# Calculated minimum direct gaps of crystals that contain strontium

Using LDA as implemented in GPAW 26.7.0, we computed the minimum direct gaps of 9 crystals that contain strontium. The table below summarizes these values. The mean atomic mass is included for reference and is obtained from the formula alone, not from the calculations.

```
crystal     structure  minimum direct gap (eV)  mean atomic mass (u)
Sr3AsN          Pm-3m                     0.32                 70.36
SrHfO3         I4/mcm                     4.10                 62.82
SrCaHf2O6      P4/mmm                     3.71                 58.07
Sr3MgPtO6        R-3c                     2.77                 52.57
SrO            P4/nmm                     3.69                 51.81
Sr2LaNbO6        Amm2                     1.80                 50.30
Ba2SrTi3O9       P4mm                     2.05                 43.32
BaSrTi2O6       Fm-3m                     1.81                 41.67
Sr2CaTi3O9       Cmmm                     2.22                 33.53
```

The values of the minimum direct gap span from 0.32 eV, found for Sr3AsN, to 4.10 eV, found for SrHfO3. Across these crystals, knowing the minimum direct gap says little about the mean atomic mass.